We calculated the transverse speed of sound and elastic constant C44 of 12 crystals of space group Pm-3m with PET-MAD-S 1.6, using UPET, and the results are given below.

| crystal | transverse speed of sound (km/s) | C44 (GPa) |
|---|---|---|
| Ti3TaC4 | 4.89 | 152.3 |
| Hf3TaC4 | 3.60 | 139.9 |
| Zr3TaC4 | 4.34 | 130.0 |
| Hf4CN3 | 3.39 | 118.3 |
| In4CN3 | 3.30 | 104.8 |
| Ta3NbC4 | 3.27 | 85.4 |
| Mg3GaC | 3.51 | 33.3 |
| Ca3AsBr3 | 2.68 | 18.6 |
| Li3TlSe3 | 2.16 | 16.7 |
| Ba3GeSe4 | 2.21 | 16.2 |
| Se | 1.71 | 9.7 |
| V4C | 1.70 | 9.2 |

Ti3TaC4 had the highest elastic constant C44, 152.3 GPa, and V4C the lowest, 9.2 GPa. Crystals with a higher elastic constant C44 mostly had a higher transverse speed of sound as well. One exception was In4CN3: its elastic constant C44 was higher than that of Mg3GaC (104.8 GPa against 33.3 GPa), yet its transverse speed of sound was lower (3.30 km/s against 3.51 km/s). Along Ti3TaC4 152.3 GPa, Zr3TaC4 130.0 GPa, Hf3TaC4 139.9 GPa, with one element stepping down its group, the elastic constant C44 went up at some steps and down at others.